Table of shear modulus, formation energy and volume per atom, calculated with MACE-MPA-0+D3(BJ) in MACE, covering 11 crystals of space group Pm that contain selenium. The mean atomic mass is not a calculated result but follows from the formula.

| crystal | shear modulus (GPa) | formation energy (eV/atom) | volume per atom (Å³) | mean atomic mass (u) |
|---|---|---|---|---|
| In4TeSe2S | 13.20 | -0.4520 | 30.6 | 97.11 |
| Zn2CdHgSe4 | 15.88 | -0.5093 | 25.9 | 94.96 |
| BiSbTe2Se | 16.54 | -0.2520 | 31.1 | 132.98 |
| GeSnSe2S2 | 17.92 | -0.3464 | 22.5 | 68.90 |
| AlGa3In4Se4S4 | 18.41 | -0.6117 | 25.9 | 71.22 |
| Zn3BeCd4Se8 | 18.54 | -0.6025 | 24.8 | 80.41 |
| Zn4Te3Se | 20.44 | -0.4450 | 27.1 | 90.41 |
| Ga4Te2SeS | 20.48 | -0.4792 | 26.1 | 80.64 |
| HfSn3Se3S5 | 21.95 | -0.7578 | 23.2 | 77.65 |
| W3MoTe3Se5 | 33.52 | -0.4188 | 22.1 | 118.76 |
| W3MoTeSe3S4 | 37.46 | -0.7023 | 19.7 | 95.02 |

On the whole, crystals with a larger volume per atom have a lower shear modulus, though not without exception. Against the trend, Ga4Te2SeS has a shear modulus of 20.48 GPa, higher than the 17.92 GPa of GeSnSe2S2, even though its volume per atom of 26.1 Å³ is larger than the 22.5 Å³ of GeSnSe2S2. Although GeSnSe2S2 and W3MoTe3Se5 are close in volume per atom, at 22.5 Å³ and 22.1 Å³, their shear moduli of 17.92 GPa and 33.52 GPa are well apart. The highest shear modulus in the table is that of W3MoTeSe3S4 (37.46 GPa), the lowest that of In4TeSe2S (13.20 GPa).